On the work function and mean nearest-neighbour distance of films with (001) faces

The table lists the work function and mean nearest-neighbour distance of 20 films with (001) faces, calculated with PBEsol in VASP.

```
crystal          crystal structure                     film  work function (eV)  mean nearest-neighbour distance (Å)
CsO2(001)                   I4/mmm                    7.1 Å                 4.0                                1.828
Fe3CoB4(001)                     –   8 Å, Co at the surface                 5.1                                1.899
OsO2(001)                   rutile                   11.2 Å                 4.2                                1.918
TaNb4N5(001)                  I4/m                    6.5 Å                 3.3                                2.129
GeC(001)                 rock salt                    6.5 Å                 4.8                                2.146
NiSi(001)                        –   8 Å, Ni at the surface                 4.5                                2.251
NiAs2(001)                    C2/c                    7.9 Å                 4.8                                2.328
TiCoSi(001)                   Pnma                   10.2 Å                 3.8                                2.340
CoCu2(001)                  I4/mmm                    5.5 Å                 4.8                                2.452
CoCu3(001)                       –  14 Å, Co at the surface                 5.0                                2.502
TiSi2(001)                       –   8 Å, Ti at the surface                 3.8                                2.508
ZrSi2(001)                    Cmcm                    9.1 Å                 4.4                                2.525
Al2Ni(001)                    Immm                   12.0 Å                 4.2                                2.537
ZrHf2Si3(001)                    –   8 Å, Zr at the surface                 3.9                                2.539
Hf2Ti3Si10(001)                  –  11 Å, Hf at the surface                 3.6                                2.551
ZnGa2Au3(001)                    –   9 Å, Zn at the surface                 4.3                                2.568
Ni2AuSn(001)                  Cmcm                    8.6 Å                 4.8                                2.578
Mg3Ru2(001)                 P4_132                    3.4 Å                 3.9                                2.603
WMo(001)                         –  13 Å, Mo at the surface                 4.8                                2.670
Al(001)                        fcc                    6.0 Å                 4.5                                2.838
```

The table shows no clear relation between mean nearest-neighbour distance and work function. The mean work function is 3.7 eV for the 3 crystals that contain titanium and 4.4 eV for the others. A nearly equal mean nearest-neighbour distance, 2.502 Å for CoCu3(001) and 2.539 Å for ZrHf2Si3(001), does not mean a similar work function. The values are 5.0 eV and 3.9 eV.